This section turns to 16 sheets that contain selenium, whose ionisation energy, electron affinity and band gap were computed with HSEsol as implemented in VASP 6.6.1 and are listed in the table that follows. The crystal structures used in these calculations had previously been relaxed with PBE+D3(BJ).

```
crystal	form	ionisation energy (eV)	electron affinity (eV)	band gap (eV)
PtSe2	parallel, Se over a deeper Se	5.253	4.625	0.63
GeSnSe4	2 layers	6.292	5.608	0.68
ZrSe2	2 layers	6.020	5.141	0.88
ZrHfSe4	single layer	6.038	5.040	1.00
GeSn3Se8	single layer	6.426	5.420	1.01
HfSe2	turned 180°, Se over a hollow	6.676	5.520	1.16
WSeS	4 layers	5.635	4.311	1.32
InSe	3 layers	5.958	4.535	1.42
SnSeS	2 layers	6.556	5.094	1.45
WMoSe4	3 layers	5.374	3.915	1.46
WSe2	4 layers	5.309	3.821	1.49
MoSe2	2 layers	5.541	3.928	1.61
BiSbSe2I2	single layer	6.359	4.529	1.83
As2Se3	single layer	5.817	3.611	2.21
GeAsSe	single layer	6.299	3.533	2.77
GaSe	single layer	6.407	3.526	2.88
```

- Within this set, GeSnSe4 has the largest electron affinity, at 5.608 eV, whereas GaSe has the smallest electron affinity, at 3.526 eV.
- Broadly speaking, the band gap falls as the electron affinity rises in this set, so that crystals with a larger electron affinity mostly show a smaller band gap.
- An exception can be seen in HfSe2 compared with PtSe2, since HfSe2 has a larger electron affinity (5.520 eV as opposed to 4.625 eV) but a larger band gap (1.16 eV as opposed to 0.63 eV).
- For the 3 crystals that contain tin, the electron affinity averages 5.374 eV, whereas for the remaining crystals it averages 4.310 eV.